# Maximum atomic spin moment and maximum gap near the Fermi level of point defects in crystals that contain gallium

The table covers 6 point defects in crystals that contain gallium. Each row gives the maximum atomic spin moment and maximum gap near the Fermi level as calculated with PBE in GPAW 26.7.0. The crystal structures were relaxed with PBEsol beforehand, and these calculations use those geometries.

| crystal | crystal structure | defect | max. spin moment of an atom (μB) | max. gap near the Fermi level (eV) |
|---|---|---|---|---|
| Al5GaN6 | P31m | 16.7% C | 0.2 | 3.4 |
| Ga3InO6 | Cm | 5.56% N | 0.3 | 1.0 |
| GaAl3N4 | Pm-3m | N interstitial, cell of 33 atoms | 0.1 | 1.3 |
| GaAlN2 | P3m1 | Ga vacancy (site 1 of 2), cell of 31 atoms | 0.2 | 1.4 |
| AlGa2InO6 | R3 | Ga vacancy (site 2 of 2), cell of 39 atoms | 0.2 | 2.6 |
| AlGaO3 | R-3 | Al vacancy, cell of 39 atoms | 0.2 | 3.8 |

The Al vacancy in AlGaO3 has the largest maximum gap near the Fermi level in the table at 3.8 eV, and Ga3InO6 with 5.56% N the smallest maximum gap near the Fermi level at 1.0 eV. I could not find a consistent link between the maximum gap near the Fermi level and the maximum atomic spin moment in these data.